Change in volume per atom, substitution energy and distance to the site's neighbours in hafnium-doped crystals

For 12 hafnium-doped crystals, change in volume per atom, substitution energy and distance to the site's neighbours were calculated with MACE-MPA-0, using MACE. The table gives the results.

```
crystal     crystal structure                      defect  change in volume (%)  substitution energy (eV)  mean distance to neighbours (Å)
AcN                  wurtzite  Hf-doped, cell of 36 atoms                  -3.8                     -1.45                           2.1162
ZrO2                   Pca2_1  Hf-doped, cell of 24 atoms                  -0.6                     -0.59                           2.1645
Ti3WC4                   R-3m  Hf-doped, cell of 32 atoms                   1.7                      0.20                           2.2274
MnB2                   P6/mmm  Hf-doped, cell of 24 atoms                   9.2                     -0.90                           2.3550
Cu2ZnSnS4                 I-4  Hf-doped, cell of 40 atoms                   1.5                     -1.02                           2.4210
WMo2                   I4/mmm  Hf-doped, cell of 27 atoms                   1.1                     -0.60                           2.7857
TiAl6W                 P4/mmm  Hf-doped, cell of 32 atoms                   1.1                      0.16                           2.8145
TiSi                     Cmmm  Hf-doped, cell of 32 atoms                   1.4                      0.35                           2.8279
TaWMo2                Heusler  Hf-doped, cell of 32 atoms                   1.0                      0.60                           2.8311
Ti2CuAuSi4              P-4m2  Hf-doped, cell of 32 atoms                   1.3                     -0.10                           2.8453
Ti2WMoSi4                Pmm2  Hf-doped, cell of 32 atoms                   2.4                      0.13                           2.8754
ScOs2                P6_3/mmc  Hf-doped, cell of 36 atoms                   0.0                     -0.06                           3.0917
```

9.2 % for Hf-doped MnB2 is the largest change in volume per atom listed. The smallest is -3.8 %, for Hf-doped AcN. Here the change in volume per atom varies without a clear connection to the distance to the site's neighbours.

Each defect is neutral, and its energy counts atoms exchanged with the pure elements.